What follows is a table of work function and surface energy for 10 films that contain carbon, computed with VASP 6.6.1 at the PBE level.

```
crystal         crystal structure    film  work function (eV)  surface energy (J/m²)
PtSi2SnC2(010)               Imm2   8.1 Å               4.968                  1.438
TiTaC2(110)                P4/mmm   8.8 Å               3.841                  1.500
Si2PbC3(100)                 Imm2   4.9 Å               4.526                  1.767
NbC(10-10)               P6_3/mmc   6.4 Å               3.892                  1.988
ZrC(11-20)                    R3m   4.9 Å               3.026                  2.141
Ti2AlC(11-20)            P6_3/mmc   6.1 Å               3.352                  2.383
TaW2CN2(010)                 Amm2  17.6 Å               4.595                  2.383
Nb2CN(100)                   Imm2   4.5 Å               3.912                  2.698
ScNbC2(11-20)                R-3m   9.6 Å               3.453                  2.842
HfTa2C3(10-10)              P-3m1  11.1 Å               4.455                  3.642
```

The work function is largest for PtSi2SnC2(010), with 4.968 eV, and smallest for ZrC(11-20), with 3.026 eV. The work functions do not follow the surface energies in any clear way across this set.